Calculated mean nearest-neighbour distance, maximum zone-centre phonon frequency without LO shift and electronic permittivity for crystals that contain oxygen

The table lists the mean nearest-neighbour distance, maximum zone-centre phonon frequency without LO shift and electronic permittivity of 6 crystals that contain oxygen, calculated with PBEsol in VASP.

\begin{tabular}{lrrrr}
\hline
crystal & structure & mean nearest-neighbour distance (Å) & max. phonon at Γ, no LO shift (cm⁻¹) & electronic relative permittivity \\
\hline
ThGeO4 & I4\_1/a & 1.8780 & 746 & 4.47 \\
TaTl3O4 & I-43m & 2.2077 & 798 & 5.81 \\
HfTi3O8 & Cmmm & 1.9594 & 799 & 7.03 \\
CaSn2PbO6 & P4/mmm & 2.1838 & 800 & 5.14 \\
Al3NO3 & R-3m & 1.8539 & 862 & 3.64 \\
SiO2 & Pbcn & 1.7707 & 903 & 3.53 \\
\hline
\end{tabular}

The mean nearest-neighbour distance of TaTl3O4 is the largest in the table, at 2.2077 Å, and that of SiO2 the smallest, at 1.7707 Å. On the whole, the electronic permittivity rises with the mean nearest-neighbour distance. TaTl3O4 and HfTi3O8 run against this: TaTl3O4 has the larger mean nearest-neighbour distance (2.2077 Å against 1.9594 Å), yet its electronic permittivity is lower, 5.81 against 7.03.